# Computed surface energy and mean nearest-neighbour distance for films with (001) faces that contain tungsten

I've put the surface energy and mean nearest-neighbour distance of 8 films with (001) faces that contain tungsten into the table below. The figures come from MACE-MPA-0 calculations run in MACE.

| crystal | crystal structure | film | surface energy (J/m²) | mean nearest-neighbour distance (Å) |
|---|---|---|---|---|
| WSiGe(001) | Cmcm | 11.6 Å | 1.48 | 2.584 |
| NbW(001) | Cmme | 9.2 Å | 2.43 | 2.763 |
| BaWO4(001) | I4_1/a | 12.5 Å | 0.41 | 1.981 |
| NbW2Si6(001) | C2/m | 9.0 Å | 2.48 | 2.538 |
| W(001) | bcc | 6.3 Å | 4.17 | 2.706 |
| W2Mo3(001) | C2/m | 8.1 Å | 3.60 | 2.630 |
| SrWO4(001) | I4_1/a | 11.8 Å | 0.48 | 1.950 |
| W2Si3Ge(001) | Imma | 8.0 Å | 2.01 | 2.564 |

The surface energy ranges from 0.41 J/m² for BaWO4(001) up to 4.17 J/m² for W(001). There is a general tendency for the surface energy to be higher where the mean nearest-neighbour distance is larger. WSiGe(001) has a larger mean nearest-neighbour distance than NbW2Si6(001) (2.584 Å against 2.538 Å), but its surface energy, 1.48 J/m², is lower than that of NbW2Si6(001), 2.48 J/m².